Here we compare densities of states near the Fermi level for 7 crystals of space group P2/m. The values come from calculations with LDA, run in VASP. The structures were relaxed beforehand with r2SCAN, a different method. The formula fixes the mean atomic mass. It is not an output of the calculations.

```
crystal,DOS within 0.2 eV of the Fermi level (states/eV per atom),mean atomic mass (u)
VCuI2F,0.711,77.46
Zn2PbN2,0.216,73.19
WMo3N4,0.459,65.96
TaMo3N4,0.484,65.60
SrNb2C2,0.537,59.49
VCuBr2F,0.617,58.66
VCuCl2F,0.543,40.88
```

Density of states near the Fermi level spans from 0.216 states/eV per atom for Zn2PbN2 to 0.711 states/eV per atom for VCuI2F. So VCuI2F has the highest density of states near the Fermi level and Zn2PbN2 the lowest density of states near the Fermi level. Knowing the density of states near the Fermi level of a crystal here does not help predict its mean atomic mass.